### Point defects in crystals that contain titanium, with computed maximum atomic spin moment and distance to the site's neighbours

For 16 point defects in crystals that contain titanium, the maximum atomic spin moment and distance to the site's neighbours were calculated with PBEsol, using VASP, and the results are collected in the following table.

| crystal | crystal structure | defect | max. spin moment of an atom (μB) | mean distance to neighbours (Å) |
|---|---|---|---|---|
| NaTiBrN | R3m | 25% S | 0.4 | 3.0361 |
| TiAg3 | Cu3Au type | 25% Hf | 1.3 | 2.9068 |
| TiVBe4 | F-43m | 12.5% Zr | 1.5 | 2.6814 |
| TiCo2Sn | Heusler | 12.5% Ni | 1.1 | 2.6000 |
| TiFe2Sn | Heusler | 25% Nb | 0.2 | 2.5961 |
| MgTiB2O6 | R-3 | 25% Cu | 0.6 | 2.1073 |
| Ti2N2O | Cc | 8.33% C | 0.3 | 2.1053 |
| BaTiO3 | Pmm2 | 8.33% C, +1.5% biaxial strain in the (100) plane | 0.7 | 2.0897 |
| Sr2TiRuO6 | I4/m | 8.33% F | 1.2 | 2.0843 |
| Ba3TiFe2O9 | P-3m1 | Zn-doped, cell of 30 atoms | 2.2 | 2.0810 |
| TiNbSbO6 | P-1 | 8.33% N | 0.5 | 2.0632 |
| BaTi2PbO6 | Pmm2 | 16.7% N | 0.5 | 2.0305 |
| TiVO4 | P-42_1m | Sb-doped, cell of 24 atoms | 1.3 | 1.9916 |
| Ti2CS | P6_3/mmc | Co-doped, cell of 32 atoms | 1.0 | 1.9789 |
| TiSiO4 | F-43m | Sb-doped, cell of 24 atoms | 0.2 | 1.9742 |
| TiNi2O4 | spinel | 25% Al | 1.4 | 1.8115 |

The maximum atomic spin moment and the distance to the site's neighbours appear to vary independently of each other in this set.